Crystals of four elements, calculated elastic constant C11, maximum zone-centre phonon frequency without LO shift and elastic constant C44

The table lists elastic constant C11, maximum zone-centre phonon frequency without LO shift and elastic constant C44 for 13 crystals of four elements. All values were calculated with SevenNet-l3i5 in SevenNet. Some of these crystals exist only on paper. Calculations like these cannot show whether all of them can be made.

| crystal | C11 (GPa) | max. phonon at Γ, no LO shift (cm⁻¹) | C44 (GPa) |
|---|---|---|---|
| Sr2NiReO6 (Fm-3m) | 132.8 | 808.0 | 49.22 |
| La2ScGaO6 (Fm-3m) | 282.4 | 785.1 | 48.29 |
| Nb4BPO2 (P-3m1) | 310.1 | 779.5 | 77.40 |
| Ba2VInO6 (Fm-3m) | 218.2 | 725.1 | 74.86 |
| Ba2NbRuO6 (Fm-3m) | 276.7 | 687.4 | 64.50 |
| GaB2SbP2 (P3m1) | 147.1 | 646.1 | 54.45 |
| LiNb4O5F (P4/mmm) | 400.6 | 601.2 | 13.60 |
| Zr2Hf2CN2 (R3m) | 349.8 | 586.6 | 70.38 |
| TiCdCu2Se4 (I-42m) | 68.2 | 305.2 | 18.63 |
| Zn2Hg3Se2S3 (R3m) | 75.5 | 293.9 | 13.97 |
| MgZnCdTe3 (P3m1) | 58.1 | 242.5 | 12.04 |
| Zn4HgTe2Se3 (R3m) | 71.6 | 201.8 | 15.49 |
| CsPbIF2 (P4/mmm) | 50.9 | 102.2 | 5.14 |

Of all crystals listed, Sr2NiReO6 has the highest maximum zone-centre phonon frequency without LO shift (808.0 cm⁻¹) and CsPbIF2 the lowest (102.2 cm⁻¹). Crystals with a higher maximum zone-centre phonon frequency without LO shift mostly have a higher elastic constant C44 as well. Compare La2ScGaO6 with Zr2Hf2CN2. The maximum zone-centre phonon frequency without LO shift is 785.1 cm⁻¹ for La2ScGaO6 and 586.6 cm⁻¹ for Zr2Hf2CN2. The elastic constant C44 is 48.29 GPa for La2ScGaO6 and 70.38 GPa for Zr2Hf2CN2, so La2ScGaO6 has the lower elastic constant C44 despite its higher maximum zone-centre phonon frequency without LO shift. Another case is Sr2NiReO6 compared with Ba2VInO6. Sr2NiReO6 has the higher maximum zone-centre phonon frequency without LO shift of the two, 808.0 cm⁻¹, while Ba2VInO6 has 725.1 cm⁻¹. However, the elastic constant C44 of Sr2NiReO6 is 49.22 GPa, which is lower than the value for Ba2VInO6, 74.86 GPa.